Calculations with PBEsol in GPAW provided the maximum atomic spin moment, mean nearest-neighbour distance and density of states near the Fermi level of the 6 crystals that contain tungsten listed here. The mean atomic mass is not a calculated result but follows directly from the formula.

\begin{tabular}{lrrrrr}
\hline
crystal & structure & max. spin moment of an atom (μB) & mean nearest-neighbour distance (Å) & DOS within 0.2 eV of the Fermi level (states/eV per atom) & mean atomic mass (u) \\
\hline
Mn3W3B4 & Amm2 & 1.8 & 2.09 & 0.557 & 75.96 \\
Ba2WMoO6 & Fm-3m & 0.5 & 2.16 & 0.363 & 65.04 \\
Co7W & P4/mmm & 1.9 & 2.46 & 0.942 & 74.55 \\
Co3W & P6\_3/mmc & 0.3 & 2.47 & 0.738 & 90.16 \\
Co2W & I4/mmm & 0.2 & 2.50 & 1.465 & 100.57 \\
Mn3Zn4W & P4/mmm & 3.0 & 2.55 & 0.569 & 76.27 \\
\hline
\end{tabular}

In general, the mean atomic mass is higher where the mean nearest-neighbour distance is larger. Ba2WMoO6 does not follow this tendency: its mean nearest-neighbour distance is larger than that of Mn3W3B4 (2.16 Å compared with 2.09 Å), yet its mean atomic mass is lower (65.04 u compared with 75.96 u). For Co7W and Co3W, the mean nearest-neighbour distance is 2.46 Å and 2.47 Å, nearly the same, whereas the mean atomic mass is 74.55 u and 90.16 u. Of the crystals listed, Mn3Zn4W has the largest mean nearest-neighbour distance (2.55 Å) and Mn3W3B4 the smallest (2.09 Å).